For 10 crystals of space group R3m that contain phosphorus, the elastic constant C33, bulk modulus and maximum zone-centre phonon frequency without LO shift were computed with PET-OMAD-S in UPET, and the results appear in the table.

| crystal | C33 (GPa) | bulk modulus (GPa) | max. phonon at Γ, no LO shift (cm⁻¹) |
|---|---|---|---|
| B5As2P2N | 406.53 | 163.2 | 974.62 |
| Al5As2P2N | 174.62 | 85.0 | 683.37 |
| Ga3B2Sb2P3 | 184.17 | 83.4 | 687.93 |
| Ga5As2P2N | 167.72 | 80.2 | 569.80 |
| Al4As3P | 137.17 | 71.0 | 430.38 |
| Ga7As5P2 | 136.02 | 67.4 | 356.24 |
| Ga2In3AsP4 | 132.20 | 66.4 | 354.57 |
| In4SbAs2P | 97.16 | 51.9 | 303.49 |
| In4Sb2AsP | 88.28 | 47.6 | 295.77 |
| Ga2In3Sb4P | 92.79 | 46.1 | 327.70 |

Among these crystals, B5As2P2N had the highest bulk modulus, at 163.2 GPa, and Ga2In3Sb4P the lowest, at 46.1 GPa. Crystals with a higher bulk modulus mostly had a higher elastic constant C33 as well. Not every pair followed this tendency. Al5As2P2N had the higher bulk modulus (85.0 GPa against 83.4 GPa for Ga3B2Sb2P3), yet its elastic constant C33 was lower: 174.62 GPa against 184.17 GPa. Where only one element changed, moving down its group, the bulk modulus went down steadily: B5As2P2N 163.2 GPa, Al5As2P2N 85.0 GPa, Ga5As2P2N 80.2 GPa. The 3 crystals that contain nitrogen had a mean bulk modulus of 109.5 GPa, the rest one of 62.0 GPa.